Exercise: layer spacing, minimum direct gap and ionisation energy across sheets that contain gallium

Here 13 sheets that contain gallium are compared by their layer spacing, minimum direct gap and ionisation energy, each value calculated with PBE+D3(BJ) as implemented in GPAW 26.7.0.

<table>
<tr><th>crystal</th><th>form</th><th>layer spacing (Å)</th><th>minimum direct gap (eV)</th><th>ionisation energy (eV)</th></tr>
<tr><td>AlGaCl6</td><td>2 layers</td><td>5.93</td><td>3.876</td><td>7.843</td></tr>
<tr><td>LiGaCl4</td><td>2 layers</td><td>5.84</td><td>3.241</td><td>7.740</td></tr>
<tr><td>GaTeCl</td><td>2 layers</td><td>7.20</td><td>2.282</td><td>6.527</td></tr>
<tr><td>GaSBr</td><td>2 layers</td><td>7.76</td><td>1.487</td><td>6.364</td></tr>
<tr><td>GaS</td><td>parallel, S over S</td><td>8.36</td><td>2.340</td><td>6.097</td></tr>
<tr><td>GaInSeS</td><td>turned 180°, Se over a hollow</td><td>8.01</td><td>1.221</td><td>5.842</td></tr>
<tr><td>Ga3SeS2</td><td>3 layers</td><td>7.81</td><td>1.557</td><td>5.593</td></tr>
<tr><td>GaSe</td><td>parallel, Se over Ga</td><td>7.96</td><td>1.555</td><td>5.487</td></tr>
<tr><td>Ga2In4TeSe5</td><td>2 layers</td><td>8.28</td><td>0.973</td><td>5.459</td></tr>
<tr><td>Ta2GaBiSe8</td><td>2 layers</td><td>5.95</td><td>0.802</td><td>5.386</td></tr>
<tr><td>Ga4TeSe2S</td><td>2 layers</td><td>7.85</td><td>1.405</td><td>5.236</td></tr>
<tr><td>Ga5InTe6</td><td>2 layers</td><td>7.45</td><td>1.234</td><td>4.911</td></tr>
<tr><td>GaTe</td><td>turned 180°, Te over a hollow</td><td>8.23</td><td>1.243</td><td>4.819</td></tr>
</table>

As a rule, though not without exceptions, a higher ionisation energy goes together with a larger minimum direct gap in this table. Against the tendency, GaInSeS combines a higher ionisation energy than Ga4TeSe2S (5.842 eV against 5.236 eV) with a minimum direct gap that is smaller (1.221 eV against 1.405 eV). Reading down the column, AlGaCl6 has the highest ionisation energy, 7.843 eV, and GaTe the lowest, 4.819 eV.